# Table of crystals that contain germanium with degree of spin polarisation near the Fermi level, net spin moment per atom and density of states near the Fermi level

The table holds 9 crystals that contain germanium. It lists their degree of spin polarisation near the Fermi level, net spin moment per atom and density of states near the Fermi level. FLEUR was used to compute these with LDA (VWN). The crystal structures were relaxed beforehand with PBE. The mean atomic mass is a property of the formula. The calculations do not produce it.

```
crystal             degree of spin polarisation (%)  net moment per atom (μB)  mean atomic mass (u)  DOS within 0.2 eV of the Fermi level (states/eV per atom)
GdHf2Ge2 (I4/mmm)                               7.2                       1.4                   132                                                       0.94
GdMn2Ge2 (I4/mmm)                              24.1                       2.2                    82                                                       0.65
GdV2Ge2 (I4/mmm)                                1.8                       1.4                    81                                                       0.44
CoRuSiGe (P4mm)                                11.3                       0.1                    65                                                       0.68
MnCo2Ge (Heusler)                              89.1                       1.3                    61                                                       0.34
MnNi2Ge (Heusler)                              24.8                       1.0                    61                                                       0.71
Mn3Ge (Cu3Au type)                             61.2                       1.3                    59                                                       1.23
CoNiSiGe (P4mm)                                23.7                       0.1                    55                                                       0.62
Mn3GeC (Pm-3m)                                 37.1                       0.6                    50                                                       0.69
```

The net spin moment per atom mostly grows with the mean atomic mass. A few crystals may break this pattern. An exception: CoRuSiGe has a mean atomic mass of 65 u, above the 59 u of Mn3Ge. Its net spin moment per atom, 0.1 μB, is smaller than the 1.3 μB of Mn3Ge. Consider the 3 crystals that contain gadolinium. On average their net spin moment per atom is 1.7 μB. The other crystals average 0.7 μB.